## The band gaps of crystals that contain oxygen

I ran LDA calculations in GPAW 26.7.0 for 9 crystals that contain oxygen, and the table gives the band gaps that came out of them. Before these calculations, I relaxed the crystal structures with r2SCAN. The column for mean atomic mass needs no calculation. It follows from the formula of each crystal.

| crystal | structure | mean atomic mass (u) | band gap (eV) |
|---|---|---|---|
| MoPbO4 | I4_1md | 61.19 | 1.033 |
| SiGeSn2O8 | I-4 | 38.84 | 1.471 |
| CaBi2O6 | Pmn2_1 | 61.56 | 0.513 |
| CuBiO2 | P2_1/m | 76.13 | 0.837 |
| Zr2HfNbO8 | Cm | 48.49 | 0.000 |
| Ag2PdO2 | Immm | 70.83 | 0.000 |
| Li2TaNbO6 | Fm-3m | 38.37 | 1.894 |
| W3MoO12 | Cm | 52.47 | 1.102 |
| NaTi2BiO6 | R3 | 42.37 | 2.637 |

On the whole, the mean atomic mass is lower where the band gap is larger, though not in every case. CuBiO2 and Zr2HfNbO8 go against this: with 0.837 eV against 0.000 eV, CuBiO2 has the larger band gap, while its mean atomic mass (76.13 u) is higher than that of Zr2HfNbO8 (48.49 u).